Calculated mean nearest-neighbour distance, density, bulk modulus and shear modulus of crystals that contain arsenic

All mean nearest-neighbour distance, density, bulk modulus and shear modulus values in the following table come from PBEsol+D3 calculations in GPAW. The table covers 7 crystals that contain arsenic.

| crystal | mean nearest-neighbour distance (Å) | density (g/cm³) | bulk modulus (GPa) | shear modulus (GPa) |
|---|---|---|---|---|
| In2BiAs (P-4m2) | 2.7055 | 6.69 | 48 | 17 |
| GaAs (zinc blende) | 2.4498 | 5.31 | 74 | 42 |
| Ga2AsP (P-4m2) | 2.3922 | 4.75 | 82 | 46 |
| Ga3AsP2 (P3m1) | 2.3751 | 4.55 | 84 | 47 |
| Al3Sb2As (P3m1) | 2.5494 | 4.15 | 61 | 31 |
| CsNa2As (Heusler) | 3.3015 | 3.80 | 20 | 4 |
| Al3AsP2 (P3m1) | 2.3732 | 2.87 | 84 | 43 |

Crystals with a larger mean nearest-neighbour distance mostly have a lower bulk modulus. The 3 crystals that contain phosphorus have a mean bulk modulus of 83 GPa. For the others the mean is 51 GPa.